## Calculated band gap and Debye temperature of crystals of three elements

This table holds 11 crystals of three elements. The band gap and Debye temperature shown for each were calculated with PBE in VASP.

| crystal | band gap (eV) | elastic Debye temperature (K) |
|---|---|---|
| NiIrSi2 (Pmc2_1) | 0.0 | 402 |
| YTiO3 (cubic perovskite) | 0.0 | 495 |
| GaIn2Sb3 (P3m1) | 0.0 | 199 |
| LuYN2 (P4/mmm) | 0.2 | 532 |
| Y3GaN4 (P-43m) | 0.4 | 343 |
| B4P3N (P-43m) | 0.6 | 1162 |
| AlGaSe3 (Cc) | 1.3 | 239 |
| HfTeO4 (Cmmm) | 1.4 | 436 |
| ScInN2 (Pmmn) | 1.7 | 581 |
| CsPbF3 (cubic perovskite) | 2.9 | 200 |
| ScAsO4 (I4_1/amd) | 3.5 | 578 |

I find no clear connection between Debye temperature and band gap among these crystals.